Density of states near the Fermi level, degree of spin polarisation near the Fermi level and net spin moment per atom of crystals of space group P4/nmm

We calculate the density of states near the Fermi level, degree of spin polarisation near the Fermi level and net spin moment per atom of 8 crystals of space group P4/nmm with LDA, using CP2K 2026.2, and collect the results below. Before these runs, PBEsol relaxes each crystal structure. The formula alone sets the mean atomic mass, so this column is not a calculated result.

```
crystal	DOS within 0.2 eV of the Fermi level (states/eV per atom)	mean atomic mass (u)	degree of spin polarisation (%)	net moment per atom (μB)
YMnAl	0.88	56.94	24.70	0.8
Mn2Sb	0.88	77.21	37.92	1.8
YMnGa	0.90	71.19	39.97	0.8
Mn2As	0.53	61.60	47.89	1.7
LaMnGe	0.88	88.83	58.65	0.6
Co2As	1.26	64.26	68.57	0.3
LaMnSi	0.81	73.98	69.61	0.6
LaMnPO	0.56	60.21	72.53	0.3
```

Crystals with a larger net spin moment per atom mostly have a lower degree of spin polarisation near the Fermi level. The trend fails for Mn2As against YMnAl: Mn2As leads in net spin moment per atom (1.7 μB against 0.8 μB), but its degree of spin polarisation near the Fermi level is higher (47.89 % against 24.70 %). Crystals that contain lanthanum, 3 in all, average 0.5 μB in net spin moment per atom, against 1.1 μB for the remainder.